# Calculated distance to the site's neighbours, change in volume per atom and gap between filled and empty levels of point defects in crystals that contain oxygen

Below are the distance to the site's neighbours, change in volume per atom and gap between filled and empty levels of 9 point defects in crystals that contain oxygen. They were calculated with PBEsol+U. The program was SIESTA 5.4.2.

```
crystal    crystal structure                                                               defect  mean distance to neighbours (Å)  change in volume (%)  gap between filled and empty levels (eV)
InCuO2              P6_3/mmc                                           Pb-doped, cell of 32 atoms                            2.330                   2.3                                     0.000
Li4H3BrO3             P2_1/m                                                             12.5% Co                            2.127                  -1.0                                     0.659
ZrHf2TiO8               Pmm2                                                              12.5% N                            2.095                   1.0                                     0.000
Li2Ti6O13               C2/m                                                              3.85% N                            2.091                   0.5                                     0.397
TiO2                I4_1/amd  In-doped, +2.4% biaxial strain in the (001) plane, cell of 24 atoms                            2.035                   3.7                                     0.000
CdTiO3                   R-3                                                              8.33% N                            2.014                   0.8                                     0.329
ZnSnO3                   R-3                                           Ta-doped, cell of 40 atoms                            2.011                   0.4                                     0.000
Zr2N2O                  Immm                         25% V, +3% biaxial strain in the (100) plane                            2.008                  -4.7                                     1.226
CsCuO2                  Cmcm                                                               25% Zn                            1.909                   0.6                                     0.347
```

Crystals with a larger change in volume per atom mostly have a smaller gap between filled and empty levels. CdTiO3 with 8.33% N and Ta-doped ZnSnO3 form an exception. CdTiO3 with 8.33% N has the larger change in volume per atom of the two, with 0.8 % against 0.4 %. Its gap between filled and empty levels, however, is larger, with 0.329 eV against 0.000 eV. The mean change in volume per atom is 1.5 % for the 4 crystals that contain titanium. It is -0.5 % for all other crystals.